Results for crystals of space group Fm-3m: band gaps

The following 7 crystals of space group Fm-3m are shown with band gaps. The calculations used DD-RSH-CAM and were run in the unnamed code. The structures were relaxed with r2SCAN before these calculations. Unlike the other values, the mean atomic mass follows directly from the formula.

```
crystal    band gap (eV)  mean atomic mass (u)
PbF3               5.272                    66
Ba2TaAsO6          3.924                    63
Ba2ScTaO6          5.940                    60
Ba2TaAlO6          6.478                    58
SnF3               6.428                    44
GeF3               7.750                    32
SiF3               8.389                    21
```

SiF3 has the largest band gap in the table, 8.389 eV. Ba2TaAsO6 has the smallest band gap, 3.924 eV. Crystals with a larger band gap mostly have a lower mean atomic mass. One exception is PbF3 against Ba2TaAsO6. PbF3 has the larger band gap (5.272 eV against 3.924 eV), but its mean atomic mass is higher: 66 u against 63 u. The series SiF3 8.389 eV, GeF3 7.750 eV, SnF3 6.428 eV, PbF3 5.272 eV changes one element down a group. The band gap decreases with every step.